The following table gives the distance to the site's neighbours and change in volume per atom for 18 point defects in crystals that contain silicon. The values are results of SevenNet-0 calculations run in SevenNet.

```
crystal     crystal structure                                                                defect  mean distance to neighbours (Å)  change in volume (%)
CoSi                    P2_13                                                                25% Al                           2.5688                   2.3
SiO2                    I-42d                                             F-doped, cell of 24 atoms                           1.8279                   2.2
Si2SnC3                  P3m1                                            Ga-doped, cell of 24 atoms                           2.0242                  −2.4
HfSiC2                   P3m1                                                               8.33% P                           2.4000                   3.7
LaPt2Si2               P4/nmm                                                                25% Pd                           2.5224                   0.0
Co2Si                    Pnma                                            Cu-doped, cell of 24 atoms                           2.5577                   0.9
Mg8SiGe3                Pm-3m                                            Ca-doped, cell of 24 atoms                           2.8824                   2.8
Si3Ge2                    R3m                                                               5.56% B                           2.1365                  −2.3
SnGeSiC                   R3m                                             N-doped, cell of 28 atoms                           1.7565                   0.1
Si2Ge                   P-3m1  As-doped, −1.2% biaxial strain in the (0001) plane, cell of 54 atoms                           2.4456                   0.2
Zr2TiPdSi4                 Pm                                                              12.5% Ga                           2.7169                   2.3
Ca2Mg3Si                 R-3m                                            Ga-doped, cell of 24 atoms                           2.9929                   0.8
Hf3Si2                 P4/mbm                                                              4.17% Nb                           2.7488                  −0.5
Si3Ge3N8                 Imm2                                            Bi-doped, cell of 28 atoms                           2.1130                   5.2
HfVSi                  P4/nmm                                            Ge-doped, cell of 24 atoms                           2.6820                   0.6
Si2GeN4                   R3m                                            Ce-doped, cell of 28 atoms                           2.2070                   7.1
Ni5Pt3Si4                P3m1                                                              8.33% Bi                           2.7771                   4.1
SrSiO3       cubic perovskite                                            Se-doped, cell of 40 atoms                           2.4316                  10.2
```

Among the entries, Ga-doped Ca2Mg3Si has the largest distance to the site's neighbours, at 2.9929 Å, and N-doped SnGeSiC has the smallest distance to the site's neighbours, at 1.7565 Å. For the crystals considered here, the change in volume per atom and the distance to the site's neighbours vary largely independently of each other.